# Films with (11-20) faces and their computed mean nearest-neighbour distance and surface energy

The table below lists mean nearest-neighbour distance and surface energy for 9 films with (11-20) faces, all calculated with MACE-MPA-0 in MACE.

| crystal | crystal structure | film | mean nearest-neighbour distance (Å) | surface energy (J/m²) |
|---|---|---|---|---|
| VN(11-20) | WC type | 4.1 Å | 1.94 | 2.075 |
| Ti2O(11-20) | CdI2 type | 7.4 Å | 2.06 | 1.832 |
| VCoNiSi3(11-20) | R3m | 5.7 Å | 2.29 | 1.689 |
| LaTiTaO6(11-20) | P312 | 7.9 Å | 1.96 | 1.090 |
| NiPdSi4(11-20) | R-3m | 7.9 Å | 2.36 | 1.072 |
| SrPdAs(11-20) | P6_3/mmc | 6.4 Å | 2.70 | 0.889 |
| PtTe2(11-20) | CdI2 type | 8.1 Å | 2.63 | 0.670 |
| MgTe(11-20) | wurtzite | 20.5 Å | 2.79 | 0.294 |
| GeSnTeSe(11-20) | R3m | 4.2 Å | 2.71 | 0.161 |

Looking at the surface energy, VN(11-20) sits at the top with 2.075 J/m², while GeSnTeSe(11-20) is at the bottom with 0.161 J/m². If you compare crystals two at a time, the one with the larger mean nearest-neighbour distance mostly has the lower surface energy. The tendency does not hold for Ti2O(11-20) and LaTiTaO6(11-20). The mean nearest-neighbour distance is 2.06 Å for Ti2O(11-20) and 1.96 Å for LaTiTaO6(11-20), while the surface energy is 1.832 J/m² and 1.090 J/m² respectively, so the surface energy of Ti2O(11-20) is higher. The mean nearest-neighbour distance hardly separates VN(11-20) (1.94 Å) from LaTiTaO6(11-20) (1.96 Å), while the surface energy does: 2.075 J/m² for VN(11-20), 1.090 J/m² for LaTiTaO6(11-20). A mean surface energy of 0.375 J/m² holds for the 3 crystals that contain tellurium, while the rest average 1.441 J/m².